### Calculated density and mean nearest-neighbour distance of crystals of space group P4/mmm

For 10 crystals of space group P4/mmm, the table lists density and mean nearest-neighbour distance. These are calculated values, obtained with SevenNet-0+D3(BJ) in SevenNet. The mean atomic mass isn't a calculated result, of course: it follows directly from the formula.

| crystal | density (g/cm³) | mean atomic mass (u) | mean nearest-neighbour distance (Å) |
|---|---|---|---|
| BaCaTi2O6 | 5.02 | 36.91 | 2.11 |
| SrSc2ZrO6 | 4.77 | 36.48 | 2.14 |
| CaZr2PbO6 | 6.06 | 52.57 | 2.25 |
| Ba3ZnN2O | 5.61 | 74.48 | 2.30 |
| K2CaH2Br2 | 2.39 | 40.01 | 2.72 |
| CsRbSn2Cl6 | 3.27 | 66.85 | 2.98 |
| CsPbBr2Cl | 4.45 | 107.07 | 3.14 |
| K2BrCl | 2.43 | 48.39 | 3.21 |
| CsSnI2Br | 4.39 | 117.06 | 3.24 |
| Cs3I2Br | 4.52 | 122.07 | 3.85 |

On the whole, crystals with a higher mean atomic mass also have a larger mean nearest-neighbour distance, though not without exceptions. The trend breaks down for Ba3ZnN2O and K2BrCl. Although Ba3ZnN2O has the higher mean atomic mass of the two (74.48 u and 48.39 u), its mean nearest-neighbour distance is smaller than that of K2BrCl (2.30 Å and 3.21 Å).